# Worked example: band gap and maximum atomic spin moment of crystals of space group R3c

The values in the table are not measured but calculated: band gap and maximum atomic spin moment for 6 crystals of space group R3c, obtained with LDA in Quantum ESPRESSO. Before these calculations, the structures were relaxed with a different method, PBEsol. Keep in mind that the mean atomic mass needs no calculation of this kind, since the formula alone fixes it.

```
crystal  band gap (eV)  mean atomic mass (u)  max. spin moment of an atom (μB)
TiAlO3           0.000                  24.6                             0.670
TiFeO3           0.000                  30.3                             3.339
MnSnO3           0.000                  44.3                             3.949
CrSbO3           1.268                  44.4                             2.193
HfMnO3           1.343                  56.3                             3.952
BiFeO3           0.767                  62.6                             3.352
```

Crystals with a larger band gap mostly have a higher mean atomic mass as well. A case that runs against it is CrSbO3, whose band gap of 1.268 eV exceeds the 0.767 eV of BiFeO3, while its mean atomic mass of 44.4 u is lower than the value for BiFeO3, 62.6 u.